Crystals that contain bromine and their bulk modulus, band gap and Debye temperature

Below are 9 crystals that contain bromine. The columns give their bulk modulus, band gap and Debye temperature. These values come from PBEsol calculations in CP2K. Not all of these crystals are known to be makeable. Calculations like these cannot decide that. Some exist only on paper.

```
crystal                     bulk modulus (GPa)  band gap (eV)  elastic Debye temperature (K)
SrCa2AsBr3 (P4/mmm)                       35.0           1.17                         257.70
Cs2Cd2Br5Cl (I4/mmm)                      29.4           0.69                         181.15
CsCaBr3 (cubic perovskite)                22.4           4.28                         180.36
CsSnBr3 (cubic perovskite)                21.6           0.34                         146.09
CsSrBr3 (cubic perovskite)                18.8           4.06                         149.97
KPb2Br5 (I4/mcm)                          18.8           2.83                         143.91
In3IBr2 (P-6m2)                           18.1           0.72                          96.69
K3IBr2 (P-6m2)                            13.7           3.35                         149.26
CsKIBr (P4mm)                              9.8           3.83                         109.75
```

The highest bulk modulus belongs to SrCa2AsBr3, with 35.0 GPa. The lowest belongs to CsKIBr, with 9.8 GPa. The bulk modulus mostly grows with the Debye temperature. A few crystals may break this pattern.

An exception: K3IBr2 has a Debye temperature of 149.26 K, above the 143.91 K of KPb2Br5. Its bulk modulus, 13.7 GPa, is lower than the 18.8 GPa of KPb2Br5. The mean bulk modulus is 13.9 GPa for the 3 crystals that contain iodine. It is 24.3 GPa for the others.